**Table of films with (11-20) faces that contain oxygen with electron affinity and surface energy**

Here are 11 films with (11-20) faces that contain oxygen with their electron affinity and surface energy. These values come from PBEsol calculations run in Quantum ESPRESSO.

| crystal | crystal structure | film | electron affinity (eV) | surface energy (J/m²) |
|---|---|---|---|---|
| BeO(11-20) | wurtzite | 6.7 Å | 1.40 | 1.58 |
| YScO3(11-20) | R3c | 11.1 Å | 2.21 | 1.33 |
| ScAlO3(11-20) | R3m | 11.2 Å | 2.48 | 1.37 |
| MgO(11-20) | wurtzite | 9.9 Å | 2.57 | 1.44 |
| MgZnO2(11-20) | R-3m | 7.5 Å | 3.77 | 1.91 |
| MgZn3O4(11-20) | R3m | 4.8 Å | 3.91 | 1.16 |
| MgNiO2(11-20) | R-3m | 4.5 Å | 3.94 | 1.84 |
| AlInCu2O4(11-20) | P-3m1 | 7.7 Å | 4.16 | 0.86 |
| AlInCdO4(11-20) | R3m | 8.3 Å | 4.71 | 0.94 |
| NbCuO3(11-20) | R-3c | 10.3 Å | 4.78 | 0.73 |
| Li2NbBiO6(11-20) | R-3 | 5.2 Å | 5.58 | 0.89 |

The largest electron affinity in the table belongs to Li2NbBiO6(11-20) (5.58 eV). The smallest belongs to BeO(11-20) (1.40 eV). As a rough rule, crystals with a higher surface energy here tend to have a smaller electron affinity, though not in every case. Compare MgNiO2(11-20) with YScO3(11-20). Although MgNiO2(11-20) has the higher surface energy, 1.84 J/m² against 1.33 J/m², its electron affinity of 3.94 eV is larger than that of YScO3(11-20), 2.21 eV.